Below are density, density of states near the Fermi level and mean nearest-neighbour distance of 10 crystals that contain bismuth, calculated with PBE+D3 using CP2K 2026.2. Mean atomic mass comes straight from the formula, not from the calculations.

```
crystal       structure  mean atomic mass (u)  density (g/cm³)  DOS within 0.2 eV of the Fermi level (states/eV per atom)  mean nearest-neighbour distance (Å)
Au2Bi          P6_3/mmc                 201.0            15.22                                                        0.4                               2.8956
PbBi             P4/mmm                 208.1            10.81                                                        0.5                               3.5022
LaBi3        Cu3Au type                 191.5            10.17                                                        0.6                               3.5357
Bi3Se4             R-3m                 134.7             7.65                                                        0.4                               2.9348
CdHgBiF           P-6m2                 135.2             7.60                                                        0.2                               2.7941
Cu3BiP            P-6m2                  86.1             7.19                                                        0.6                               2.3069
Sr2ZnBi2           Ibam                 131.7             6.44                                                        0.1                               3.0321
Ca2ZnBi2           Ibam                 112.7             6.23                                                        0.1                               2.9537
AlInBiP            P3m1                  95.4             5.50                                                        0.3                               2.6037
Al2In3BiAs4         R3m                  90.7             5.29                                                        0.1                               2.6011
```

Where the mean nearest-neighbour distance is larger, the mean atomic mass is mostly higher as well. One exception is Sr2ZnBi2. Its mean nearest-neighbour distance is larger than that of Au2Bi (3.0321 Å vs 2.8956 Å), but its mean atomic mass is lower (131.7 u vs 201.0 u).